We calculated the mean nearest-neighbour distance and density of 13 crystals that contain magnesium with PET-OMAD-S, using UPET 0.3.1. The results are listed below. The column for mean atomic mass comes from the formula, not from the calculations.

| crystal | structure | mean atomic mass (u) | mean nearest-neighbour distance (Å) | density (g/cm³) |
|---|---|---|---|---|
| NaMg14Nb | P-6m2 | 28.5 | 3.0643 | 2.15 |
| Mg2Al5 | C2/m | 26.2 | 2.8522 | 2.46 |
| Mg3SbP | Cmme | 45.1 | 2.6213 | 3.08 |
| Mg4Te3Se | P-43m | 69.9 | 2.6716 | 3.70 |
| Mg2SnS3 | P-3m1 | 43.9 | 2.6560 | 3.73 |
| MgZnO2 | Pmn2_1 | 30.4 | 1.9706 | 4.26 |
| Mg6WTeO12 | R-3 | 32.5 | 1.9700 | 4.83 |
| MgSnN2 | P-6m2 | 42.8 | 2.1373 | 5.48 |
| Mg2ZnPd | P4/mmm | 55.1 | 2.7431 | 5.63 |
| MgZnCd2O4 | Cm | 47.3 | 2.0195 | 5.65 |
| MgCd3O4 | P-4m2 | 53.2 | 2.1157 | 5.88 |
| MgHgTe10 | C2/m | 125.1 | 2.8539 | 6.66 |
| Mg4Au3Rh | Im-3m | 98.9 | 2.7743 | 9.99 |

The mean nearest-neighbour distance is largest for NaMg14Nb, at 3.0643 Å, and smallest for Mg6WTeO12, at 1.9700 Å. In this table the mean nearest-neighbour distance and the mean atomic mass show no clear relation. Similar mean nearest-neighbour distances do not guarantee similar mean atomic masses: Mg2ZnPd has 2.7431 Å and 55.1 u, Mg4Au3Rh has 2.7743 Å and 98.9 u.